The table lists the mean nearest-neighbour distance and maximum zone-centre phonon frequency without LO shift of 9 crystals of space group R3m that contain selenium. The values were calculated with LDA in CP2K 2026.2.

<table>
<tr><th>crystal</th><th>mean nearest-neighbour distance (Å)</th><th>max. phonon at Γ, no LO shift (cm⁻¹)</th></tr>
<tr><td>GeSnSeS</td><td>2.692</td><td>213</td></tr>
<tr><td>In2TeSe</td><td>2.720</td><td>215</td></tr>
<tr><td>Al2TeSe</td><td>2.532</td><td>447</td></tr>
<tr><td>Bi2TeSeS</td><td>2.884</td><td>205</td></tr>
<tr><td>CdHgSeS</td><td>2.542</td><td>265</td></tr>
<tr><td>Ga2TeSe</td><td>2.481</td><td>295</td></tr>
<tr><td>ZnPbTeSe</td><td>2.597</td><td>199</td></tr>
<tr><td>GaSbTe2Se</td><td>2.825</td><td>188</td></tr>
<tr><td>InSbTeSe2</td><td>2.804</td><td>189</td></tr>
</table>

Of the crystals in the table, Al2TeSe has the highest maximum zone-centre phonon frequency without LO shift, at 447 cm⁻¹. GaSbTe2Se has the lowest, at 188 cm⁻¹. Most crystals with a larger mean nearest-neighbour distance show a lower maximum zone-centre phonon frequency without LO shift. In2TeSe and ZnPbTeSe are an exception. In2TeSe has the larger mean nearest-neighbour distance (2.720 Å against 2.597 Å). Yet its maximum zone-centre phonon frequency without LO shift is higher, at 215 cm⁻¹ against 199 cm⁻¹. Bi2TeSeS and InSbTeSe2 likewise depart from the pattern. Although Bi2TeSeS has a larger mean nearest-neighbour distance (2.884 Å versus 2.804 Å), its maximum zone-centre phonon frequency without LO shift is higher (205 cm⁻¹ versus 189 cm⁻¹). A similar mean nearest-neighbour distance does not mean a similar maximum zone-centre phonon frequency without LO shift. Al2TeSe and CdHgSeS have a mean nearest-neighbour distance of 2.532 Å and 2.542 Å, but a maximum zone-centre phonon frequency without LO shift of 447 cm⁻¹ and 265 cm⁻¹. Down the group, the maximum zone-centre phonon frequency without LO shift falls at each step: Al2TeSe 447 cm⁻¹, Ga2TeSe 295 cm⁻¹, In2TeSe 215 cm⁻¹.